## Crystals of space group P6_3/mmc and their mean nearest-neighbour distance and density

We calculated the mean nearest-neighbour distance and density of 7 crystals of space group P6_3/mmc. The method was PBEsol. The calculations ran in the unnamed code. The mean atomic mass was not calculated. It is taken from the formula.

| crystal | mean nearest-neighbour distance (Å) | mean atomic mass (u) | density (g/cm³) |
|---|---|---|---|
| CrB2 | 1.8487 | 24.54 | 5.3 |
| Mg2AlInO5 | 1.9462 | 30.05 | 4.4 |
| Nb4VS8 | 2.4064 | 52.23 | 5.0 |
| BaTiS3 | 2.5912 | 56.28 | 4.3 |
| InGeP | 2.7327 | 72.81 | 5.8 |
| SrCuAs | 2.6931 | 75.36 | 5.8 |
| In3Ag | 2.8593 | 113.08 | 7.2 |

As a rule, a higher density goes with a larger mean nearest-neighbour distance in this table. Compare CrB2 with BaTiS3. CrB2 has a density of 5.3 g/cm³, BaTiS3 one of 4.3 g/cm³. Still, CrB2 has a smaller mean nearest-neighbour distance, with 1.8487 Å against 2.5912 Å.